# Calculated density, band gap and mean nearest-neighbour distance of crystals of space group Amm2 that contain sulfur

The table below gives the density, band gap and mean nearest-neighbour distance of 9 crystals of space group Amm2 that contain sulfur. All values come from r2SCAN calculations carried out in VASP.

<table>
<tr><th>crystal</th><th>density (g/cm³)</th><th>band gap (eV)</th><th>mean nearest-neighbour distance (Å)</th></tr>
<tr><td>Ta3CS2</td><td>11.0</td><td>0.000</td><td>2.23</td></tr>
<tr><td>Zn2CdHg5Se4S4</td><td>6.8</td><td>0.181</td><td>2.49</td></tr>
<tr><td>SnPbSeS</td><td>6.7</td><td>0.891</td><td>2.69</td></tr>
<tr><td>Cu4SeS</td><td>5.9</td><td>0.000</td><td>2.24</td></tr>
<tr><td>Ag5PS4Cl2</td><td>5.0</td><td>1.844</td><td>2.34</td></tr>
<tr><td>CsSN</td><td>3.8</td><td>0.000</td><td>2.08</td></tr>
<tr><td>Mg3CdSeS3</td><td>3.1</td><td>2.538</td><td>2.48</td></tr>
<tr><td>Al8SiCS2N4</td><td>2.8</td><td>0.000</td><td>2.01</td></tr>
<tr><td>K5PS4Cl2</td><td>1.9</td><td>3.246</td><td>2.66</td></tr>
</table>

For Zn2CdHg5Se4S4 the mean nearest-neighbour distance is 2.49 Å, for Mg3CdSeS3 it is 2.48 Å, almost the same. The band gap, in contrast, differs clearly: 0.181 eV and 2.538 eV. The mean nearest-neighbour distance and the band gap largely move together: where the mean nearest-neighbour distance is larger, the band gap is usually larger too. Zn2CdHg5Se4S4 and Ag5PS4Cl2 depart from the trend. With a mean nearest-neighbour distance of 2.49 Å, Zn2CdHg5Se4S4 exceeds Ag5PS4Cl2 (2.34 Å), yet the band gap of Zn2CdHg5Se4S4, 0.181 eV, is smaller than that of Ag5PS4Cl2, 1.844 eV.

Whether every crystal considered here can be made lies beyond what such calculations show. A few exist only on paper.